## Crystals that contain chlorine compared by band gap and effective electron mass

For 6 crystals that contain chlorine we calculated the band gap and effective electron mass with PBE+D3(BJ), using ABINIT 10.8.3. The results are collected in the table below. The mean atomic mass in the table is not a calculated result. It follows directly from the formula. As a rule, PBE+D3(BJ) underestimates band gaps compared with measurement.

```
crystal	band gap (eV)	mean atomic mass (u)	electron mass (mₑ)
MgB2Cl8 (P-3m1)	3.5	30.0	0.750
BeBrCl (Pbam)	5.7	41.5	0.472
SiAsCl (Ima2)	1.0	46.2	0.617
Bi4BrCl3O4 (I4mm)	2.5	90.5	0.397
Cs2BrCl (Heusler)	4.8	95.3	0.333
Bi4Br3ClO4 (I4mm)	2.2	97.9	0.407
```

The largest effective electron mass in the table belongs to MgB2Cl8, and the smallest effective electron mass belongs to Cs2BrCl. In most rows, a higher mean atomic mass is paired with a smaller effective electron mass. Treat this as a tendency, not a rule. When SiAsCl and BeBrCl are compared, the tendency is reversed: SiAsCl has the higher mean atomic mass, 46.2 u against 41.5 u, yet its effective electron mass is larger, 0.617 mₑ against 0.472 mₑ.